Crystals that contain oxygen: band gaps

The table covers 13 crystals that contain oxygen. Its columns give the band gaps, as calculated with PBEsol in VASP. All structures were first relaxed with PBE. The values were then calculated on these structures. The column for mean atomic mass is taken from the formula of each crystal. It is not a calculated result.

```
crystal,structure,band gap (eV),mean atomic mass (u)
SbBrO2,P4/mmm,0.000,58
CdFeO2,Pmmm,0.000,50
LiAgO,half-Heusler,0.000,44
SrCaTiNbO6,F-43m,0.000,36
InAu3O2,Pmma,0.000,123
BaSrZrMnO6,Pmmm,0.000,47
Ti2Sn3O10,Cmm2,1.691,41
ZrHfSi2O8,Pmmm,1.709,38
Zr2TiO6,P-3m1,1.808,36
ZrWO5,P1,1.884,51
ZrTiO4,I-4m2,2.184,34
BaZr2SnO6,I-42m,2.656,53
SrZrO3,Imma,3.496,45
```

The table holds 7 crystals that contain zirconium. The mean band gap is 1.962 eV for these and 0.282 eV for the rest. The mean atomic mass does not follow the band gap in any clear way here.